# Lattice parameter a and density of crystals of space group C2 that contain chlorine

The table lists 6 crystals of space group C2 that contain chlorine with their lattice parameter a and density. All values come from PBEsol calculations run in GPAW 26.7.0.

| crystal | a (Å) | density (g/cm³) |
|---|---|---|
| Cu6HS2Cl | 6.555 | 5.8 |
| Li6HS2Cl | 6.686 | 1.4 |
| Na6HS2Cl | 7.669 | 1.6 |
| BaLaBiCl8 | 8.584 | 4.5 |
| K6HS2Cl | 8.672 | 1.5 |
| CsRbPdBr3Cl3 | 10.011 | 4.2 |

CsRbPdBr3Cl3 has the largest lattice parameter a here, 10.011 Å. Cu6HS2Cl has the smallest, 6.555 Å. Does the lattice parameter a follow the density? In this table, not in any clear way.